## Table of crystals that contain selenium with formation energy, density and mean nearest-neighbour distance

The table holds 8 crystals that contain selenium. It lists their formation energy, density and mean nearest-neighbour distance. GPAW was used to compute these with PBEsol. The mean atomic mass does not come from the calculations. The formula fixes it.

| crystal | formation energy (eV/atom) | density (g/cm³) | mean atomic mass (u) | mean nearest-neighbour distance (Å) |
|---|---|---|---|---|
| Mg2Sn3SeS4 (Imm2) | -0.79 | 4.615 | 61.2 | 2.70 |
| HfSnSe4 (Cmmm) | -0.66 | 6.455 | 102.2 | 2.64 |
| Mg2Cd6Te3Se4S (Cm) | -0.62 | 5.147 | 90.9 | 2.61 |
| ZnCd4Se5 (Cm) | -0.58 | 5.643 | 91.0 | 2.55 |
| PdSe (P4_2/m) | -0.32 | 7.883 | 92.7 | 2.44 |
| Ge2SeS (Pmc2_1) | -0.26 | 5.147 | 64.1 | 2.49 |
| PtSe2 (Pa-3) | -0.24 | 10.123 | 117.7 | 2.53 |
| CuSbSe2 (R3m) | 0.01 | 5.705 | 85.8 | 2.47 |

The density ranges from 4.615 g/cm³ to 10.123 g/cm³. The low end is Mg2Sn3SeS4. The high end is PtSe2. Crystals with a higher density mostly have a higher mean atomic mass as well. This is a tendency, not a strict rule. An exception: PdSe has a density of 7.883 g/cm³, above the 6.455 g/cm³ of HfSnSe4. Its mean atomic mass, 92.7 u, is lower than the 102.2 u of HfSnSe4. Density is mean atomic mass over volume per atom. The atoms of HfSnSe4 are heavier than those of PdSe. But they take up more room, 26.287 Å³ against 19.526 Å³. The larger volume wins. Hence HfSnSe4 is the less dense crystal. Among the crystals here, 3 contain sulfur. For these, the density averages 4.970 g/cm³. For all others it averages 7.162 g/cm³.